Computed elastic constant C33 and maximum zone-centre phonon frequency without LO shift of crystals that contain silicon

This data set lists the elastic constant C33 and maximum zone-centre phonon frequency without LO shift of 14 crystals that contain silicon, all calculated with PET-OMAD-S in UPET.

| crystal | C33 (GPa) | max. phonon at Γ, no LO shift (cm⁻¹) |
|---|---|---|
| Ta3SiGe2 (P-3m1) | 181.82 | 404.47 |
| HfSi5C6 (R3) | 346.11 | 847.46 |
| Pt6Si2Ge (P-62m) | 229.51 | 383.26 |
| Si5GeC4 (R3m) | 144.66 | 866.80 |
| Si3Sn2C3 (R3m) | 100.59 | 807.05 |
| ZrSiO (P4/nmm) | 395.88 | 523.39 |
| Si6SnPb (R3m) | 122.44 | 446.42 |
| WMoSi2Ge2 (P4mm) | 430.93 | 366.74 |
| Si2Ge2PbC (P3m1) | 103.46 | 802.17 |
| Sc2CuSiN4 (P-6m2) | 226.07 | 641.72 |
| Hf2SiC (P4/mmm) | 396.42 | 452.43 |
| Hf4Ta5NbSi6 (P3) | 325.89 | 407.87 |
| SrAl2Si2 (P-3m1) | 88.86 | 361.65 |
| NbW3Si7Ge (I4mm) | 458.11 | 396.00 |

Comparing the elastic constant C33 with the maximum zone-centre phonon frequency without LO shift across the table, no clear pattern appears. Among the crystals, 3 contain hafnium. Their mean elastic constant C33 is 356.14 GPa, compared with 225.67 GPa for the others.